Table of formation energy and mean nearest-neighbour distance for crystals of space group Cm

Below are the formation energy and mean nearest-neighbour distance of 15 crystals of space group Cm. All values were calculated with PBEsol using the unnamed plane-wave code.

| crystal | formation energy (eV/atom) | mean nearest-neighbour distance (Å) |
|---|---|---|
| Hg4SeS3 | −0.1949 | 2.5549 |
| Zr2HfTiSi8 | −0.7018 | 2.5339 |
| Co2CuPt | 0.0308 | 2.4888 |
| CdCu2SiTe3Se | −0.1809 | 2.4713 |
| Mg5Se2S3 | −1.3335 | 2.4709 |
| GaIn2As2P | −0.2366 | 2.4568 |
| ZrSi2Ge3 | −0.0290 | 2.4472 |
| ZnCd3HgS5 | −0.5821 | 2.4435 |
| Al2In2AsP3 | −0.3651 | 2.4258 |
| Zr8C3N5 | −1.5907 | 2.2832 |
| La4C4SO3 | −1.6012 | 2.0120 |
| Mg5SnO6 | −2.3252 | 1.9934 |
| TaVN2 | −0.8984 | 1.9087 |
| Li5In3O4 | −1.2897 | 1.8909 |
| TaNbGa2O8 | −2.4480 | 1.8869 |

On the whole, the formation energy follows the mean nearest-neighbour distance upward, although some crystals may not fit the trend. Zr2HfTiSi8 and ZrSi2Ge3 go against this. The mean nearest-neighbour distance of Zr2HfTiSi8 is larger (2.5339 Å versus 2.4472 Å), but its formation energy, −0.7018 eV/atom, is lower than the −0.0290 eV/atom of ZrSi2Ge3. At the top end of the mean nearest-neighbour distance column is Hg4SeS3 (2.5549 Å), and at the bottom end is TaNbGa2O8 (1.8869 Å). Compare Mg5Se2S3 and GaIn2As2P. Their mean nearest-neighbour distance values, 2.4709 Å and 2.4568 Å, are nearly equal, whereas their formation energy values, −1.3335 eV/atom and −0.2366 eV/atom, are clearly apart.